**Shear modulus, longitudinal speed of sound, mean nearest-neighbour distance and Poisson's ratio of crystals that contain zirconium**

The table lists shear modulus, longitudinal speed of sound, mean nearest-neighbour distance and Poisson's ratio for 8 crystals that contain zirconium. All values were calculated with MACE-MPA-0 in MACE.

```
crystal                 shear modulus (GPa)  longitudinal speed of sound (km/s)  mean nearest-neighbour distance (Å)  Poisson's ratio
Sr2ZrHfO6 (P4/m)                         93                                6.57                                 2.20             0.24
Ba4Zr2HfTiO12 (I4/mmm)                   91                                6.53                                 2.23             0.26
Zr2Ti2SeS7 (Cm)                          25                                4.66                                 2.47             0.26
ZrHfCo4Si4 (C2/m)                       101                                6.53                                 2.37             0.27
ZrHfGeSnO8 (Pmmm)                        89                                6.78                                 2.03             0.30
ZrMo2N3 (Cmc2_1)                        120                                7.37                                 2.17             0.31
Zr2TiNbO8 (Pmmm)                         84                                7.95                                 2.06             0.32
ZrHfPdP (P2_1/m)                         52                                4.79                                 2.58             0.35
```

Sorting by longitudinal speed of sound roughly reverses the order by mean nearest-neighbour distance. The crystals with a higher longitudinal speed of sound mostly show a smaller mean nearest-neighbour distance. The trend fails for ZrMo2N3 and ZrHfGeSnO8. By longitudinal speed of sound, ZrMo2N3 is ahead: 7.37 km/s against 6.78 km/s. By mean nearest-neighbour distance, the result is larger for ZrMo2N3: 2.17 Å against 2.03 Å. The largest mean nearest-neighbour distance belongs to ZrHfPdP, at 2.58 Å. The smallest belongs to ZrHfGeSnO8, at 2.03 Å.